Calculated values of mean nearest-neighbour distance, density of states near the Fermi level and work function for 10 films that contain nickel follow. Method: PBE. Program: Quantum ESPRESSO 7.5.

| crystal | crystal structure | film | mean nearest-neighbour distance (Å) | DOS within 0.2 eV of the Fermi level (states/eV per atom) | work function (eV) |
|---|---|---|---|---|---|
| NiSi(100) | Pnma | 10.4 Å | 2.285 | 0.397 | 4.84 |
| AlNi4Si3(100) | – | 10 Å, Al at the surface | 2.300 | 0.482 | 4.13 |
| LaNiSi(110) | I4_1md | 4.4 Å | 2.420 | 0.872 | 3.00 |
| Ni3Pt(001) | C2/c | 5.5 Å | 2.487 | 1.621 | 5.07 |
| Zn2NiCu(110) | P4/mmm | 7.7 Å | 2.499 | 0.409 | 4.49 |
| MnNi3Pt(100) | – | 8 Å, Mn at the surface | 2.503 | 1.175 | 4.29 |
| BaNi2As2(001) | C2/m | 11.9 Å | 2.518 | 0.683 | 4.12 |
| TiAlNiRu(110) | P4mm | 8.7 Å | 2.522 | 0.493 | 4.50 |
| TiNiWMo(110) | F-43m | 8.7 Å | 2.587 | 1.156 | 4.58 |
| In3NiAg(11-20) | P3m1 | 4.6 Å | 2.714 | 0.592 | 4.12 |

The work function is largest for Ni3Pt(001) and smallest for LaNiSi(110), at 5.07 eV and 3.00 eV. Knowing the mean nearest-neighbour distance says little here about the work function.